# The work function and density of states near the Fermi level of films that contain lithium from calculation

The table below collects the work function and density of states near the Fermi level of 11 films that contain lithium, all of which were calculated at the PBE level with CP2K 2026.2. Structural relaxation preceded the calculations and was performed with PBEsol.

\begin{tabular}{lrrrr}
\hline
crystal & crystal structure & film & work function (eV) & DOS within 0.2 eV of the Fermi level (states/eV per atom) \\
\hline
CaLi2(10-10) & – & 11 Å, Ca at the surface & 2.809 & 0.7 \\
Li2GaIr(110) & F-43m & 8.4 Å & 3.668 & 0.4 \\
LiAuAsCl(010) & Pmmn & 11.9 Å & 4.842 & 0.2 \\
Li2GaRh(110) & F-43m & 8.4 Å & 3.643 & 0.4 \\
Li4Zn3Ga(111) & – & 14 Å, Ga at the surface & 4.426 & 0.3 \\
LiC6(10-10) & P6/mmm & 3.7 Å & 6.329 & 0.2 \\
CaLiAl4Si4(11-20) & – & 8 Å, Li at the surface & 4.983 & 0.4 \\
LiAg2Sn(110) & Heusler & 6.9 Å & 4.186 & 0.4 \\
LiHf2Cd(110) & – & 9 Å, Li at the surface & 3.416 & 1.0 \\
LiZn(110) & CsCl type & 8.6 Å & 3.277 & 0.5 \\
Na2LiTe3(100) & Cmcm & 7.0 Å & 3.529 & 0.3 \\
\hline
\end{tabular}

CaLi2(10-10) has the smallest work function in the table, 2.809 eV, whereas that of LiC6(10-10), 6.329 eV, is the largest. The data suggest that the work function is generally smaller in crystals whose density of states near the Fermi level is higher. A counterexample is provided by CaLiAl4Si4(11-20), whose density of states near the Fermi level is higher than that of Na2LiTe3(100) (0.4 states/eV per atom against 0.3 states/eV per atom) while its work function is larger (4.983 eV against 3.529 eV).